Calculated net spin moment per atom outside the frozen 4f shells, volume per atom and formation energy for crystals that contain erbium

The net spin moment per atom outside the frozen 4f shells, volume per atom and formation energy given here for 10 crystals that contain erbium were obtained by calculation, using PBE+U as implemented in VASP. Unlike the other columns, the mean atomic mass was not calculated but taken from the formula of each crystal.

| crystal | structure | net moment per atom, without frozen 4f (μB) | volume per atom (Å³) | formation energy (eV/atom) | mean atomic mass (u) |
|---|---|---|---|---|---|
| Eu2ErRh | Pnma | 3.7 | 31.4 | -0.33 | 144 |
| Gd2ErZn9 | R-3m | 1.3 | 18.5 | -0.30 | 89 |
| LiEuErSe3 | C2/m | 1.2 | 25.2 | -2.03 | 94 |
| EuErPd8B2 | P6/mmm | 0.6 | 16.4 | -0.55 | 99 |
| Er3V3Mn2O14 | R-3m | 0.5 | 11.3 | -2.91 | 45 |
| BaErFe4O7 | P1 | 0.1 | 14.3 | -2.27 | 49 |
| GdErFe4 | P-3m1 | 0.0 | 16.2 | -0.06 | 91 |
| ErMn2F8 | I-42m | 0.0 | 12.8 | -3.40 | 39 |
| ErYFe2O6 | Pmc2_1 | 0.0 | 11.4 | -2.90 | 46 |
| ErNi6AgO8 | R-3 | 0.0 | 11.4 | -1.23 | 47 |

As a general tendency, the mean atomic mass is higher where the formation energy is higher. Gd2ErZn9 and LiEuErSe3 go against this tendency. The formation energy of Gd2ErZn9 (-0.30 eV/atom) is higher than that of LiEuErSe3 (-2.03 eV/atom), yet its mean atomic mass (89 u) is lower than the mean atomic mass of LiEuErSe3 (94 u). Of all crystals in the table, GdErFe4 has the highest formation energy (-0.06 eV/atom) and ErMn2F8 the lowest (-3.40 eV/atom). Averaged over the 4 crystals that contain oxygen, the formation energy is -2.33 eV/atom. For the remaining crystals the mean is -1.11 eV/atom.